## Aluminium vacancies: outward shift of the neighbours, defect formation energy, density of states near the Fermi level and maximum shift of a host atom

This entry collects the outward shift of the neighbours, defect formation energy, density of states near the Fermi level and maximum shift of a host atom of 10 aluminium vacancies. The values are results of PBEsol calculations performed with VASP 6.6.1.

<table>
<tr><th>crystal</th><th>crystal structure</th><th>defect</th><th>mean outward shift of neighbours (Å)</th><th>defect formation energy (eV)</th><th>DOS within 0.4 eV of the Fermi level (states/eV per atom)</th><th>max. shift of a host atom (Å)</th></tr>
<tr><td>Al4Ir2Ru2Mo</td><td>P3m1</td><td>Al vacancy (next to 1 Ir, 3 Mo and 6 Ru), cell of 35 atoms</td><td>-0.248</td><td>-0.5</td><td>0.6</td><td>1.11</td></tr>
<tr><td>Al4CoRu</td><td>R-3m</td><td>Al vacancy (10-fold site), cell of 23 atoms</td><td>-0.093</td><td>2.6</td><td>0.5</td><td>1.01</td></tr>
<tr><td>AlInSbAs</td><td>R3m</td><td>Al vacancy, cell of 27 atoms</td><td>-0.182</td><td>1.0</td><td>0.4</td><td>0.47</td></tr>
<tr><td>Al4PN3</td><td>P3m1</td><td>Al vacancy (site 3 of 4), cell of 31 atoms</td><td>0.141</td><td>4.7</td><td>0.2</td><td>0.44</td></tr>
<tr><td>BaAlAgH6</td><td>F-43m</td><td>Al vacancy, cell of 35 atoms</td><td>0.336</td><td>2.3</td><td>0.1</td><td>0.34</td></tr>
<tr><td>SrAl4</td><td>I4/mmm</td><td>Al vacancy (5-fold site), cell of 24 atoms</td><td>-0.220</td><td>0.6</td><td>0.3</td><td>0.29</td></tr>
<tr><td>AlFe3N4</td><td>R3m</td><td>Al vacancy, cell of 31 atoms</td><td>0.138</td><td>5.9</td><td>0.7</td><td>0.21</td></tr>
<tr><td>Al4CoIr</td><td>P4/mmm</td><td>Al vacancy, cell of 23 atoms</td><td>-0.059</td><td>2.0</td><td>0.4</td><td>0.20</td></tr>
<tr><td>La3Al11</td><td>Immm</td><td>Al vacancy (12-fold site), cell of 27 atoms</td><td>-0.011</td><td>0.9</td><td>0.4</td><td>0.14</td></tr>
<tr><td>LuAl2</td><td>cubic Laves</td><td>Al vacancy, cell of 23 atoms</td><td>-0.066</td><td>2.1</td><td>0.6</td><td>0.07</td></tr>
</table>

A tendency is apparent: the defect formation energy is mostly higher in those crystals where the outward shift of the neighbours is larger. Compare the Al vacancy in La3Al11 and the Al vacancy in Al4CoRu: the outward shift of the neighbours is larger for the Al vacancy in La3Al11 (-0.011 Å against -0.093 Å), whereas the defect formation energy of the Al vacancy in La3Al11 is lower (0.9 eV against 2.6 eV). This does not follow the tendency. At the upper end of the range in defect formation energy stands the Al vacancy in AlFe3N4, with 5.9 eV. At the lower end stands the Al vacancy in Al4Ir2Ru2Mo, with -0.5 eV.